Listed are 6 crystals that contain phosphorus together with their formation energy, volume per atom and net spin moment per atom outside the frozen 4f shells. The numbers come from calculations with PBE, run in VASP. The mean atomic mass column is derived from the formula and is not a computed property.

| crystal | structure | mean atomic mass (u) | formation energy (eV/atom) | volume per atom (Å³) | net moment per atom, without frozen 4f (μB) |
|---|---|---|---|---|---|
| DyMn2P2 | C2/c | 67 | -0.61 | 16.0 | 0.232 |
| Pr2Fe12P7 | P-6 | 56 | -0.66 | 12.5 | 0.048 |
| TbMn6P4 | P-6m2 | 56 | -0.70 | 12.6 | 0.740 |
| SmCo4P2 | P4_2/mnm | 64 | -0.71 | 12.9 | 0.293 |
| Dy2Co12P7 | P-6 | 59 | -0.81 | 12.0 | 0.239 |
| Nd2NiP2 | Cmc2_1 | 82 | -1.20 | 21.4 | 0.000 |

The largest volume per atom in the table belongs to Nd2NiP2, at 21.4 Å³. At the other end, Dy2Co12P7 has the smallest volume per atom, at 12.0 Å³. By and large, the volume per atom and the mean atomic mass rise together here: where the volume per atom is larger, the mean atomic mass is usually higher too. The trend does not hold for TbMn6P4 compared with Dy2Co12P7. Although TbMn6P4 has the larger volume per atom, 12.6 Å³ against 12.0 Å³, its mean atomic mass of 56 u is lower than the 59 u of Dy2Co12P7.